### Calculated shear modulus and mean nearest-neighbour distance for crystals of space group P2/m

The table below lists the shear modulus and mean nearest-neighbour distance of 14 crystals of space group P2/m, calculated with PBE in VASP 6.6.1.

| crystal | shear modulus (GPa) | mean nearest-neighbour distance (Å) |
|---|---|---|
| Pb4TeSeS2 | 27.0 | 3.0505 |
| Al2CuAg | 29.2 | 2.7009 |
| GaInCu2O4 | 44.9 | 1.9198 |
| Ti4Si3Ge | 56.1 | 2.6197 |
| AgW3 | 72.2 | 2.6814 |
| Ta2VMn | 74.2 | 2.6256 |
| YScAlInN4 | 99.6 | 2.2144 |
| Y2ScAlN4 | 106.1 | 2.2648 |
| TaW3 | 126.3 | 2.7743 |
| Si2GeSnO8 | 137.8 | 1.8391 |
| ZrSi3O8 | 153.4 | 1.8348 |
| HfSi3O8 | 160.0 | 1.8320 |
| HfWMo2N4 | 198.8 | 2.1934 |
| CrFeB8 | 238.2 | 1.7779 |

Shear modulus and mean nearest-neighbour distance run roughly against each other: the crystals with a higher shear modulus mostly have a smaller mean nearest-neighbour distance. A counterexample is given by TaW3 and GaInCu2O4. Although TaW3 has the higher shear modulus (126.3 GPa against 44.9 GPa), a larger mean nearest-neighbour distance is obtained for it (2.7743 Å against 1.9198 Å). The highest shear modulus in the table is found for CrFeB8 (238.2 GPa), and the lowest shear modulus for Pb4TeSeS2 (27.0 GPa).